### Density of states near the Fermi level and Fermi velocity of crystals that contain iodine

We calculated the density of states near the Fermi level and Fermi velocity of 6 crystals that contain iodine with LDA. The calculations were run in SIESTA 5.4.2. The results are in the table. The relaxation of the structures was done beforehand, with rev-vdW-DF2. The column with the mean atomic mass needs no calculation. The formula is enough to find it.

```
crystal  structure  DOS within 0.2 eV of the Fermi level (states/eV per atom)  mean atomic mass (u)  mean Fermi velocity (×10⁵ m/s)
SiSbI         P3m1                                                        0.4                 92.25                            5.63
SiBiI         P3m1                                                        0.6                121.32                            5.52
SiPI          P3m1                                                        0.3                 61.99                            3.50
Mn2PI         P3m1                                                        1.2                 66.94                            1.42
Cr2PI         P3m1                                                        0.8                 65.47                            1.34
FeI2     CdI2 type                                                        1.3                103.21                            0.82
```

Of all the crystals, SiSbI has the highest Fermi velocity (5.63 ×10⁵ m/s). FeI2 has the lowest Fermi velocity (0.82 ×10⁵ m/s). In most cases, a higher Fermi velocity goes with a lower density of states near the Fermi level. There may be exceptions. Compare SiSbI with SiPI. The Fermi velocity is higher for SiSbI (5.63 ×10⁵ m/s) than for SiPI (3.50 ×10⁵ m/s). But the density of states near the Fermi level of SiSbI (0.4 states/eV per atom) is higher than that of SiPI (0.3 states/eV per atom). Taking only the 3 crystals that contain silicon, the mean Fermi velocity is 4.88 ×10⁵ m/s. Taking all the others, it is 1.19 ×10⁵ m/s.